## Longitudinal speed of sound and Debye temperature across crystals of four elements

For 8 crystals of four elements, longitudinal speed of sound and Debye temperature were calculated with PBEsol using VASP. The results are tabulated below.

\begin{tabular}{lrrr}
\hline
crystal & structure & longitudinal speed of sound (km/s) & elastic Debye temperature (K) \\
\hline
CsRbTeSe4 & Cm & 2.45 & 143 \\
ZnCdHgTe3 & Imm2 & 3.18 & 166 \\
Rb2NaYCl6 & Fm-3m & 3.56 & 210 \\
AlCuSeS & Pmm2 & 5.39 & 335 \\
Li4Mg4BiAs3 & P-43m & 4.87 & 354 \\
AlGaCu2O4 & P-3m1 & 6.84 & 535 \\
Na2NbSbO6 & R-3 & 6.88 & 542 \\
Mg3ZnSi2O8 & P-3m1 & 7.37 & 580 \\
\hline
\end{tabular}

The highest longitudinal speed of sound is found for Mg3ZnSi2O8 and the lowest longitudinal speed of sound for CsRbTeSe4, at 7.37 km/s and 2.45 km/s. Where the Debye temperature is higher, the longitudinal speed of sound is mostly higher as well. Li4Mg4BiAs3 departs from this. Its Debye temperature is higher than that of AlCuSeS (354 K against 335 K), yet its longitudinal speed of sound is lower (4.87 km/s against 5.39 km/s).